### Maximum atomic spin moment and Fermi velocity of crystals of two elements

Calculated maximum atomic spin moment and Fermi velocity are tabulated for 14 crystals of two elements. Calculations were done with LDA (VWN) in FLEUR. The crystal structures had been relaxed with a different method, PBEsol, before these calculations. The mean atomic mass column is fixed by composition and is not a result of the calculations.

```
crystal             max. spin moment of an atom (μB)  mean atomic mass (u)  mean Fermi velocity (×10⁵ m/s)
CoIr (P-3m1)                                     1.5                 125.6                             3.8
ErMg (CsCl type)                                 2.3                  95.8                             0.6
Mn3Pt (Cu3Au type)                               0.4                  90.0                             3.1
CoRu2 (Fmmm)                                     1.5                  87.0                             3.1
NiAg (P4/mmm)                                    0.3                  83.3                             2.5
NiAg (WC type)                                   0.2                  83.3                             3.0
NiPd (WC type)                                   0.8                  82.6                             2.0
FeAs (NiAs type)                                 0.8                  65.4                             3.2
MnAs (NiAs type)                                 2.3                  64.9                             3.2
CoNi (WC type)                                   1.7                  58.8                             3.1
FeCo3 (Cu3Au type)                               2.4                  58.2                             2.6
MnCo (P4/mmm)                                    0.5                  56.9                             3.1
MnFe3 (P2/m)                                     2.1                  55.6                             2.6
AlFe (CsCl type)                                 0.7                  41.4                             3.2
```

FeCo3 has the largest maximum atomic spin moment in the table, at 2.4 μB. NiAg (WC type) has the smallest, at 0.2 μB. No consistent trend links the mean atomic mass to the maximum atomic spin moment across these crystals. A close match in mean atomic mass is found for FeAs and MnAs, at 65.4 u and 64.9 u. In maximum atomic spin moment they are clearly apart, at 0.8 μB and 2.3 μB.